## Computed distance to the site's neighbours and change in volume per atom of selected point defects in crystals that contain bismuth

The table lists the distance to the site's neighbours and change in volume per atom of 19 point defects in crystals that contain bismuth, calculated with PET-OMAD-S in UPET 0.3.1.

```json
[
  {"crystal": "RbBi2", "crystal structure": "cubic Laves", "defect": "Pb-doped, cell of 24 atoms", "mean distance to neighbours (Å)": 3.3519, "change in volume (%)": 0.0},
  {"crystal": "InBi", "crystal structure": "P4/nmm", "defect": "25% Sn, +0.5% biaxial strain in the (001) plane", "mean distance to neighbours (Å)": 3.2095, "change in volume (%)": -2.6},
  {"crystal": "Cu2AuBi3", "crystal structure": "P-3m1", "defect": "8.33% Li", "mean distance to neighbours (Å)": 2.8223, "change in volume (%)": 0.2},
  {"crystal": "Ga2InBi2Sb", "crystal structure": "P3m1", "defect": "Ge-doped, cell of 24 atoms", "mean distance to neighbours (Å)": 2.7987, "change in volume (%)": 0.6},
  {"crystal": "PdBi", "crystal structure": "NiAs type", "defect": "Pb-doped, cell of 32 atoms", "mean distance to neighbours (Å)": 2.8378, "change in volume (%)": -0.1},
  {"crystal": "KBi2", "crystal structure": "I4_1/amd", "defect": "6.25% Sr, +3.6% biaxial strain in the (001) plane", "mean distance to neighbours (Å)": 3.9643, "change in volume (%)": -0.2},
  {"crystal": "Ga2BiSb", "crystal structure": "R3m", "defect": "14.3% Te", "mean distance to neighbours (Å)": 2.7437, "change in volume (%)": -0.2},
  {"crystal": "Li2Mg2BiAs", "crystal structure": "P-4m2", "defect": "12.5% Sn", "mean distance to neighbours (Å)": 2.7891, "change in volume (%)": -0.2},
  {"crystal": "PtBiTe", "crystal structure": "P2_13", "defect": "12.5% W", "mean distance to neighbours (Å)": 2.5111, "change in volume (%)": -0.9},
  {"crystal": "AlInBiP", "crystal structure": "Pm", "defect": "Ge-doped, cell of 32 atoms", "mean distance to neighbours (Å)": 2.5669, "change in volume (%)": -1.9},
  {"crystal": "Pd9Sn2Bi", "crystal structure": "P4/mmm", "defect": "12.5% Cd", "mean distance to neighbours (Å)": 2.8303, "change in volume (%)": -0.2},
  {"crystal": "Al2BiP", "crystal structure": "R-3m", "defect": "3.12% Hf, −1.2% biaxial strain in the (0001) plane", "mean distance to neighbours (Å)": 2.5564, "change in volume (%)": 0.2},
  {"crystal": "LiBi", "crystal structure": "P4/mmm", "defect": "12.5% Zn", "mean distance to neighbours (Å)": 3.1967, "change in volume (%)": 0.1},
  {"crystal": "BiSbTe3", "crystal structure": "Immm", "defect": "8.33% As", "mean distance to neighbours (Å)": 3.0526, "change in volume (%)": -1.5},
  {"crystal": "Bi3As5", "crystal structure": "R3m", "defect": "10% Ge", "mean distance to neighbours (Å)": 2.7978, "change in volume (%)": -0.1},
  {"crystal": "GaInBi2", "crystal structure": "R-3m", "defect": "Ge-doped, cell of 28 atoms", "mean distance to neighbours (Å)": 2.9896, "change in volume (%)": -0.9},
  {"crystal": "MgBi2O6", "crystal structure": "P4_2/mnm", "defect": "Hf-doped, cell of 36 atoms", "mean distance to neighbours (Å)": 2.0790, "change in volume (%)": -0.7},
  {"crystal": "TlBiSeS", "crystal structure": "R3m", "defect": "Pb-doped, cell of 28 atoms", "mean distance to neighbours (Å)": 3.0525, "change in volume (%)": -0.4},
  {"crystal": "BaBiO3", "crystal structure": "C2/m", "defect": "8.33% C", "mean distance to neighbours (Å)": 2.2250, "change in volume (%)": 0.4}
]
```

Change in volume per atom varies independently of distance to the site's neighbours across the listed crystals, as far as the table shows. Despite similar distance to the site's neighbours (2.5669 Å for Ge-doped AlInBiP, 2.5564 Å for Al2BiP with 3.12% Hf), the change in volume per atom differs markedly: -1.9 % against 0.2 %.